**Minimum direct gap and ionisation energy of films that contain strontium, computed values**

For 13 films that contain strontium, the minimum direct gap and ionisation energy given here were obtained from HSE06@PBE calculations carried out with GPAW. The calculations start from structures that had already been relaxed with PBE.

| crystal | crystal structure | film | minimum direct gap (eV) | ionisation energy (eV) |
|---|---|---|---|---|
| SrLiSbS3(001) | P2_1/c | 12.1 Å | 2.547 | 5.5 |
| Sr2ZnCdP2F2(100) | – | 8 Å, Cd at the surface | 1.091 | 4.0 |
| SrF2(111) | fluorite | 6.8 Å | 8.319 | 9.5 |
| SrO(001) | rock salt | 13.0 Å | 3.810 | 4.9 |
| SrPbTe2(11-20) | R-3m | 9.4 Å | 2.368 | 5.0 |
| SrCaGe(001) | Pnma | 9.2 Å | 0.429 | 2.7 |
| BaSrO2(11-20) | R-3m | 3.8 Å | 3.227 | 4.4 |
| Sr2PdO3(100) | Immm | 3.6 Å | 1.860 | 3.0 |
| SrCd2P2(0001) | P-3m1 | 22.0 Å | 1.377 | 4.6 |
| SrSnSe2(11-20) | R-3m | 8.8 Å | 2.118 | 4.5 |
| SrCa2F6(110) | Immm | 9.8 Å | 8.531 | 9.7 |
| Sr2ZrSnO6(100) | I4/m | 8.7 Å | 4.243 | 7.3 |
| SrHfCO(11-20) | R3m | 3.4 Å | 1.429 | 3.3 |

Of all the crystals in the table, SrCa2F6(110) shows the highest ionisation energy (9.7 eV) and SrCaGe(001) the lowest (2.7 eV). There is a general tendency for the ionisation energy to be higher in crystals whose minimum direct gap is larger. The tendency does not hold for every pair. SrO(001) has the larger minimum direct gap (3.810 eV against 2.547 eV for SrLiSbS3(001)), yet its ionisation energy of 4.9 eV is lower than that of SrLiSbS3(001), at 5.5 eV. Taken separately, the 3 crystals that contain fluorine average 7.7 eV in ionisation energy, and the rest average 4.5 eV.